### Crystals of space group Pm: density and volume per atom

Using the unnamed code with PBE, the density and volume per atom were calculated for 10 crystals of space group Pm. The table below shows what came out.

| crystal | density (g/cm³) | volume per atom (Å³) |
|---|---|---|
| KNaH2SeS | 2.029 | 23.890 |
| CdNi3Ge4O8 | 5.134 | 14.292 |
| Ni6Si5Ge | 6.519 | 11.997 |
| Co3Ni5Si3Ge5 | 7.346 | 12.964 |
| Hf4GeSnN8 | 7.730 | 15.611 |
| Ni3IrSi4 | 7.742 | 12.886 |
| NiOs3Sb3As5 | 9.959 | 19.026 |
| Pd2Pt2Si3Ge | 10.101 | 15.615 |
| Ni3Pd3Sn2 | 10.259 | 14.826 |
| PtIr3Si3Ge | 12.793 | 15.066 |

Sorting the crystals by volume per atom does not bring any order into the density. In this table, the two properties are not clearly related. Here is a simple rule worth remembering: density equals mean atomic mass over volume per atom. Taking the mass in u and the volume in Å³, a factor of 1.6605 converts the result to g/cm³. Of all the crystals in the table, KNaH2SeS has the largest volume per atom, at 23.890 Å³, and Ni6Si5Ge has the smallest volume per atom, at 11.997 Å³. We can split the table into two groups. The 5 crystals that contain silicon have an average volume per atom of 13.706 Å³, and the other crystals average 17.529 Å³. PBE usually gives volumes slightly larger than measured ones, and so densities that are slightly too low.